Calculated effective hole mass, minimum direct gap and lattice parameter a for crystals of space group I-4m2 that contain arsenic

The effective hole mass, minimum direct gap and lattice parameter a of 6 crystals of space group I-4m2 that contain arsenic were computed in Quantum ESPRESSO 7.5 at the LDA level and are listed here. The mean atomic mass column is derived from each formula rather than computed.

| crystal | mean atomic mass (u) | hole mass (mₑ) | minimum direct gap (eV) | a (Å) |
|---|---|---|---|---|
| AlIn2As2P | 72.91 | 0.1 | 0.60 | 4.1207 |
| AlGa2As3 | 65.20 | 0.1 | 0.87 | 3.9779 |
| AlB2As3 | 45.56 | 0.2 | 0.55 | 3.5259 |
| B3AsP2 | 28.22 | 0.3 | 1.00 | 3.2364 |
| Al3As2P | 43.63 | 0.3 | 1.68 | 3.9396 |
| Al3AsP2 | 36.30 | 0.3 | 1.72 | 3.8897 |

Crystals with a higher mean atomic mass mostly have a larger lattice parameter a as well. The tendency fails for AlB2As3 and Al3As2P. Although AlB2As3 has the higher mean atomic mass, 45.56 u against 43.63 u, its lattice parameter a of 3.5259 Å is smaller than the 3.9396 Å of Al3As2P. The largest lattice parameter a in the table belongs to AlIn2As2P, at 4.1207 Å, and the smallest to B3AsP2, at 3.2364 Å.